This table collects 8 crystals of space group Pmm2 together with their minimum direct gaps. The values come from calculations with r2SCAN, run in GPAW. You do not need a calculation for the mean atomic mass: it comes straight from the formula.

| crystal | mean atomic mass (u) | minimum direct gap (eV) |
|---|---|---|
| Al2InP3 | 43.62 | 1.875 |
| K2TaNbO6 | 44.80 | 2.525 |
| ZrHf2TiO8 | 52.01 | 3.232 |
| Rb2TaNbO6 | 54.08 | 2.913 |
| Mg3HgSe2S2 | 61.95 | 1.901 |
| BaZr2PbO6 | 62.30 | 4.103 |
| Cs2TaNbO6 | 63.57 | 3.066 |
| KHf2BiO6 | 70.11 | 3.896 |

The largest minimum direct gap belongs to BaZr2PbO6 (4.103 eV), and the smallest to Al2InP3 (1.875 eV). Crystals with a larger minimum direct gap mostly have a higher mean atomic mass as well. Here is one case that does not fit: the minimum direct gap is 3.232 eV for ZrHf2TiO8 and 1.901 eV for Mg3HgSe2S2, while the mean atomic mass is 52.01 u for ZrHf2TiO8 and 61.95 u for Mg3HgSe2S2, so ZrHf2TiO8 has the lower mean atomic mass of the two. For Al2InP3, the minimum direct gap is 1.875 eV and the mean atomic mass is 43.62 u. For Mg3HgSe2S2, the minimum direct gap is close at 1.901 eV, but the mean atomic mass is clearly different at 61.95 u. These results don't tell us which crystals can be made in practice. Some of the crystals here exist only on paper.